### Maximum shift of a host atom and outward shift of the neighbours across point defects in crystals that contain phosphorus

The table below lists the maximum shift of a host atom and outward shift of the neighbours of 13 point defects in crystals that contain phosphorus, all calculated with MACE-MPA-0+D3(BJ) in MACE 0.3.16.

```json
[
  {"crystal": "GaPO4", "crystal structure": "I-4", "defect": "P vacancy, cell of 29 atoms", "max. shift of a host atom (Å)": 0.82, "mean outward shift of neighbours (Å)": -0.3},
  {"crystal": "AlGa2SbP2", "crystal structure": "Imm2", "defect": "P vacancy (next to 4 Ga), −2.25% biaxial strain in the (001) plane, cell of 29 atoms", "max. shift of a host atom (Å)": 0.71, "mean outward shift of neighbours (Å)": -0.5},
  {"crystal": "Ga4SbAs2P", "crystal structure": "Pmm2", "defect": "As vacancy (site 2 of 2), cell of 31 atoms", "max. shift of a host atom (Å)": 0.69, "mean outward shift of neighbours (Å)": -0.5},
  {"crystal": "AlInP2", "crystal structure": "R3m", "defect": "P vacancy (next to 1 Al and 3 In), cell of 27 atoms", "max. shift of a host atom (Å)": 0.50, "mean outward shift of neighbours (Å)": -0.4},
  {"crystal": "AlIn6As5P2", "crystal structure": "Cm", "defect": "In vacancy (site 6 of 6), cell of 27 atoms", "max. shift of a host atom (Å)": 0.43, "mean outward shift of neighbours (Å)": -0.4},
  {"crystal": "ZnSnP2", "crystal structure": "I-42d", "defect": "Zn-on-P antisite, cell of 32 atoms", "max. shift of a host atom (Å)": 0.38, "mean outward shift of neighbours (Å)": 0.1},
  {"crystal": "B4PN3", "crystal structure": "P-43m", "defect": "P-on-N antisite, cell of 64 atoms", "max. shift of a host atom (Å)": 0.24, "mean outward shift of neighbours (Å)": 0.2},
  {"crystal": "Li3PO4", "crystal structure": "Pmn2_1", "defect": "O vacancy (site 1 of 3), cell of 31 atoms", "max. shift of a host atom (Å)": 0.17, "mean outward shift of neighbours (Å)": -0.1},
  {"crystal": "AlInSbP", "crystal structure": "Pmm2", "defect": "Al-on-In antisite, cell of 32 atoms", "max. shift of a host atom (Å)": 0.15, "mean outward shift of neighbours (Å)": -0.1},
  {"crystal": "Ga2In2AsP3", "crystal structure": "Cmm2", "defect": "As-on-In antisite, cell of 32 atoms", "max. shift of a host atom (Å)": 0.14, "mean outward shift of neighbours (Å)": -0.1},
  {"crystal": "MgSnP2", "crystal structure": "I-42d", "defect": "Mg-on-Sn antisite, cell of 32 atoms", "max. shift of a host atom (Å)": 0.10, "mean outward shift of neighbours (Å)": 0.0},
  {"crystal": "LiZnP", "crystal structure": "half-Heusler", "defect": "Li vacancy, cell of 23 atoms", "max. shift of a host atom (Å)": 0.05, "mean outward shift of neighbours (Å)": 0.0},
  {"crystal": "Al3Ga2As2P3", "crystal structure": "R3m", "defect": "Al-on-Ga antisite (next to 3 As and 1 P), cell of 30 atoms", "max. shift of a host atom (Å)": 0.02, "mean outward shift of neighbours (Å)": 0.0}
]
```

Going up in maximum shift of a host atom, the outward shift of the neighbours mostly goes down: a larger maximum shift of a host atom tends to come with a smaller outward shift of the neighbours. One exception is the Zn-on-P antisite in ZnSnP2 compared with the As-on-In antisite in Ga2In2AsP3: the maximum shift of a host atom of the Zn-on-P antisite in ZnSnP2 is larger (0.38 Å against 0.14 Å), but its outward shift of the neighbours is larger, at 0.1 Å against -0.1 Å.